The table lists the surface energy and mean nearest-neighbour distance of 10 films with (0001) faces, calculated with PET-OMat-S in UPET.

| crystal | crystal structure | film | surface energy (J/m²) | mean nearest-neighbour distance (Å) |
|---|---|---|---|---|
| GeO2(0001) | P3_221 | 5.7 Å | 1.542 | 1.7119 |
| Ag3Au(0001) | P6_3/mmc | 4.8 Å | 0.709 | 2.9292 |
| Ti(0001) | hcp | 6.9 Å | 1.732 | 2.8093 |
| FeCo2(0001) | P-3m1 | 18.5 Å | 2.122 | 2.4792 |
| Ag(0001) | R-3m | 7.3 Å | 0.717 | 2.9262 |
| Ge(0001) | hcp | 5.0 Å | 0.275 | 2.8299 |
| Te(0001) | P3_221 | 10.0 Å | 0.317 | 2.8382 |
| FeRu3(0001) | P6_3/mmc | 4.2 Å | 2.249 | 2.4635 |
| Co(0001) | hcp | 7.9 Å | 2.104 | 2.4317 |
| TiNi3(0001) | P6_3/mmc | 6.2 Å | 2.103 | 2.5041 |

A larger mean nearest-neighbour distance mostly goes with a lower surface energy in these crystals. Counter to this, FeCo2(0001) combines a larger mean nearest-neighbour distance than GeO2(0001) (2.4792 Å against 1.7119 Å) with a higher surface energy (2.122 J/m² against 1.542 J/m²).

Ag3Au(0001) and Ge(0001) also depart from the tendency. Ag3Au(0001) has the larger mean nearest-neighbour distance (2.9292 Å against 2.8299 Å), but its surface energy, 0.709 J/m², is higher than that of Ge(0001), 0.275 J/m². The mean nearest-neighbour distance of Ti(0001), 2.8093 Å, is close to that of Ge(0001), 2.8299 Å. Their surface energy differs markedly, 1.732 J/m² against 0.275 J/m².